### Computed band gap and formation energy of crystals that contain barium

We calculated the band gap and formation energy of 11 crystals that contain barium. The method was PBE, and the program was the unnamed code. The results are in the table.

```
crystal        structure  band gap (eV)  formation energy (eV/atom)
K2BaSi4             Ima2          1.171                      -0.173
BaCa4Si3          P4/mmm          0.000                      -0.393
Ba3SrH6Se12N2        P-6          0.176                      -0.477
BaCuAgO2            C2/c          1.720                      -1.257
BaNaCuO2            C2/c          1.777                      -1.544
BaLaAgTeO6         F-43m          0.180                      -1.756
Ba2Cd2BiAsF2        P4mm          0.482                      -1.796
BaCaSn2O6          I-42m          1.444                      -2.147
BaSrTa2O6           Amm2          0.000                      -2.697
BaSrZrMnO6          Pmmm          0.000                      -2.734
Ba3Zr2HfO9        P4/mmm          3.243                      -3.297
```

K2BaSi4 had the highest formation energy in the table, -0.173 eV/atom. Ba3Zr2HfO9 had the lowest, -3.297 eV/atom. Band gap and formation energy showed no clear relation in this table. Among the crystals that contain oxygen, 7 in all, the formation energy averaged -2.205 eV/atom. The remaining crystals averaged -0.710 eV/atom. PBE tends to give band gaps that are smaller than measured.